The table below lists the elastic constant C12, volume per atom and maximum zone-centre phonon frequency without LO shift of 9 crystals of space group R3, as calculated with PET-OMat-S in UPET 0.3.1.

| crystal | C12 (GPa) | volume per atom (Å³) | max. phonon at Γ, no LO shift (cm⁻¹) |
|---|---|---|---|
| CrIr3Si4 | 98.35 | 13.62 | 441.69 |
| Mn3CrGe4 | 60.92 | 13.88 | 299.72 |
| MgTiBi2S6 | 47.59 | 23.19 | 333.99 |
| AlGa5Sb3P3 | 38.65 | 25.41 | 402.93 |
| Co7NiSi8 | 144.09 | 10.91 | 435.01 |
| CrRu3Si4 | 135.55 | 13.05 | 433.95 |
| CoNi2TeO6 | 117.21 | 10.86 | 644.58 |
| ScAlBi2O6 | 112.20 | 12.71 | 671.34 |
| Ru4SiSn3 | 120.87 | 16.56 | 346.04 |

In general, a larger volume per atom goes together with a lower maximum zone-centre phonon frequency without LO shift. An exception is AlGa5Sb3P3. Its volume per atom of 25.41 Å³ exceeds the 13.88 Å³ of Mn3CrGe4, but its maximum zone-centre phonon frequency without LO shift, 402.93 cm⁻¹, is higher than that of Mn3CrGe4, 299.72 cm⁻¹. The volume per atom is largest for AlGa5Sb3P3, at 25.41 Å³, and smallest for CoNi2TeO6, at 10.86 Å³.